## Computed ionisation energy, electron affinity and minimum direct gap for a set of films that contain silicon

For 8 films that contain silicon, the ionisation energy, electron affinity and minimum direct gap were calculated with LDA using GPAW. The results are given in the table below. Before the properties were calculated, each structure had been relaxed at the r2SCAN level.

```
crystal,crystal structure,film,ionisation energy (eV),electron affinity (eV),minimum direct gap (eV)
SiO2(0001),P3_221,12.7 Å,8.372,4.42,4.019
Al2SiGeO7(010),Cm,11.8 Å,7.252,4.48,2.884
Si3N4(0001),P6_3/m,5.9 Å,6.396,4.07,2.330
Si3Sn(001),Cmcm,"4.0 Å, H-capped",5.171,3.20,1.974
Si2Ge(11-20),P3m1,"5.8 Å, H-capped",4.755,3.24,1.513
Si5Sn(11-20),P3m1,"7.9 Å, H-capped",4.800,3.71,1.095
Si4GeSn(010),Imm2,"6.0 Å, H-capped",4.196,3.20,1.002
Si3Ge4C(11-20),P3m1,3.7 Å,4.979,4.26,0.833
```

The minimum direct gap was largest for SiO2(0001) (4.019 eV) and smallest for Si3Ge4C(11-20) (0.833 eV). The minimum direct gap tended to be larger where the ionisation energy was higher, with some exceptions. Compared with Si2Ge(11-20), Si3Ge4C(11-20) had a higher ionisation energy (4.979 eV against 4.755 eV) but a smaller minimum direct gap (0.833 eV against 1.513 eV), contrary to the trend.